**Crystals that contain oxygen: volume per atom and band gap**

The table lists volume per atom and band gap for 13 crystals that contain oxygen. All values were calculated at the PBEsol level with VASP 6.6.1. Band gaps calculated with PBEsol are usually smaller than measured ones.

| crystal | volume per atom (Å³) | band gap (eV) |
|---|---|---|
| Zr2TaGeO8 (P-4m2) | 10.85 | 0.00 |
| Cd2Co3O5 (I-4m2) | 12.76 | 0.00 |
| Zr3NbO8 (P-4m2) | 10.89 | 0.00 |
| Zr2HfO (C2/c) | 17.18 | 0.00 |
| SiGe2PbO8 (Pmmm) | 10.47 | 0.16 |
| NdAlO3 (R-3c) | 10.42 | 0.29 |
| MgZnO2 (P4mm) | 9.56 | 1.82 |
| Ga3InO6 (Pc) | 10.12 | 1.85 |
| Zr3SnPb2O9 (P4/mmm) | 14.18 | 2.07 |
| LaAuO2 (Pnnm) | 16.52 | 2.11 |
| Zr3TiO8 (Pmm2) | 10.81 | 2.66 |
| ThO2 (Pnma) | 13.42 | 3.39 |
| AlGa3Pb2O8 (P1) | 14.84 | 3.55 |

The values of volume per atom give no clear indication of band gap here. With volume per atom values of 10.85 Å³ and 10.81 Å³, Zr2TaGeO8 and Zr3TiO8 are close in volume per atom. Their band gap differs clearly: 0.00 eV against 2.66 eV.